Minimum direct gap and effective electron mass of crystals of space group P-3m1 that contain oxygen

Calculated data: minimum direct gap and effective electron mass of 11 crystals of space group P-3m1 that contain oxygen. Method: PBE. Program: FLEUR MaX-R8.1. Geometries were not relaxed here. They were taken from a relaxation with PBEsol.

\begin{tabular}{lrr}
\hline
crystal & minimum direct gap (eV) & electron mass (mₑ) \\
\hline
GaInCu2O4 & 1.05 & 0.47 \\
AlGaCu2O4 & 2.19 & 0.55 \\
ScInAg2O4 & 1.62 & 0.38 \\
ScGaCu2O4 & 1.62 & 0.48 \\
YGa2InO6 & 2.28 & 0.30 \\
LuScAl2O6 & 4.24 & 0.42 \\
ScAl2BiO6 & 2.52 & 0.44 \\
Li2ScInO4 & 2.47 & 0.41 \\
Na2ScInO4 & 1.32 & 0.32 \\
Li2SnO2 & 1.16 & 0.53 \\
Sr3ZrTi2O9 & 2.47 & 0.60 \\
\hline
\end{tabular}

The minimum direct gap does not follow the effective electron mass in any clear way in these data.